Calculated values of the distance to the site's neighbours, change in volume per atom and substitution energy for 17 point defects in crystals that contain arsenic are collected in the table. The calculations used PBE in GPAW 26.7.0.

```
crystal      crystal structure                                                              defect  mean distance to neighbours (Å)  change in volume (%)  substitution energy (eV)
AlAs               zinc blende                                          Ge-doped, cell of 54 atoms                             2.47                  0.24                      1.91
Al3SbAs2                  P3m1                                          Sn-doped, cell of 24 atoms                             2.64                  2.14                      1.89
Al5GaAs6                    Cm                                          Si-doped, cell of 36 atoms                             2.44                  0.04                      1.87
Al2GaAs2P                 P3m1                                          Ge-doped, cell of 24 atoms                             2.48                  0.43                      1.77
Cd2As2O7                  C2/m                                          Cl-doped, cell of 33 atoms                             2.85                  3.59                      1.76
TaNb2AsP2                   Cm                                          Si-doped, cell of 36 atoms                             2.60                  0.29                      1.44
Al2In3As3P2                R3m                                          Pb-doped, cell of 30 atoms                             2.73                  1.76                      1.34
Al5Ga3As8                 P3m1                                          Ge-doped, cell of 48 atoms                             2.56                  0.43                      1.27
Al3GaSb2As2               Fmm2                                          Ge-doped, cell of 32 atoms                             2.65                  0.66                      1.02
Na2Re2AsP                 P4mm   Se-doped, +3% biaxial strain in the (001) plane, cell of 24 atoms                             2.55                  0.39                      0.71
Ga2SbAs                   P3m1                                          Cd-doped, cell of 36 atoms                             2.69                  0.72                      0.43
AlGaSbAs                   R3m  Se-doped, +2% biaxial strain in the (0001) plane, cell of 28 atoms                             2.67                  0.50                      0.27
Ga3SbAs2                 I-4m2                                          In-doped, cell of 30 atoms                             2.66                  1.32                      0.17
GaIn2SbAs2                P3m1                                          Al-doped, cell of 24 atoms                             2.63                 −0.03                     −0.08
BeGeAs2                    R3m                                          Si-doped, cell of 28 atoms                             2.41                 −0.71                     −0.10
Cu3AsS4                 Pmn2_1                                           P-doped, cell of 32 atoms                             2.13                 −1.40                     −0.53
Al4SbAsP2                  R3m                                          Se-doped, cell of 32 atoms                             2.57                 −1.62                     −0.69
```

Cl-doped Cd2As2O7 has the largest change in volume per atom in the table, 3.59 %, and Se-doped Al4SbAsP2 the smallest, −1.62 %. A larger change in volume per atom mostly goes with a larger distance to the site's neighbours in this table. Against this tendency, Ge-doped Al2GaAs2P has a larger change in volume per atom than Al-doped GaIn2SbAs2 (0.43 % against −0.03 %) and still a smaller distance to the site's neighbours (2.48 Å against 2.63 Å).